Comparing change in volume per atom and distance to the site's neighbours across point defects in crystals that contain carbon

In this section we compare 10 point defects in crystals that contain carbon. With r2SCAN in the unnamed plane-wave code, we calculate their change in volume per atom and distance to the site's neighbours, which the table lists.

```
crystal      crystal structure                                                               defect  change in volume (%)  mean distance to neighbours (Å)
Si3Ge2Sn2C3                R3m                                           Bi-doped, cell of 40 atoms                 1.507                            2.339
Zr3CN                      R-3                                           Sc-doped, cell of 30 atoms                −0.203                            2.308
Hf2Ta3NbC6                  Pm                                            O-doped, cell of 24 atoms                 0.097                            2.365
HfWCN                     P3m1                                            F-doped, cell of 36 atoms                 0.766                            2.343
Ti3Nb2CN4                   Cm                                           Ta-doped, cell of 30 atoms                −0.101                            2.175
ScTaC2                    R-3m                                            B-doped, cell of 28 atoms                 0.821                            2.317
ZrTa5C6                  P-3m1                                            N-doped, cell of 48 atoms                −0.135                            2.284
Zr3HfC4                   Cmmm  Ti-doped, −2.4% biaxial strain in the (110) plane, cell of 32 atoms                −0.503                            2.270
Zr4CN3                    C2/m                                                              8.33% S                 2.878                            2.474
Hf2Ti4C3N3                  Cm                                                               25% Fe                −2.393                            2.151
```

The change in volume per atom and the distance to the site's neighbours mostly rise together: a larger change in volume per atom usually comes with a larger distance to the site's neighbours. Compared with O-doped Hf2Ta3NbC6, Bi-doped Si3Ge2Sn2C3 goes against the trend. It has a larger change in volume per atom, 1.507 % instead of 0.097 %, and still its distance to the site's neighbours of 2.339 Å is smaller than the 2.365 Å of O-doped Hf2Ta3NbC6. Zr4CN3 with 8.33% S has the largest change in volume per atom in the table (2.878 %), and Hf2Ti4C3N3 with 25% Fe has the smallest change in volume per atom (−2.393 %).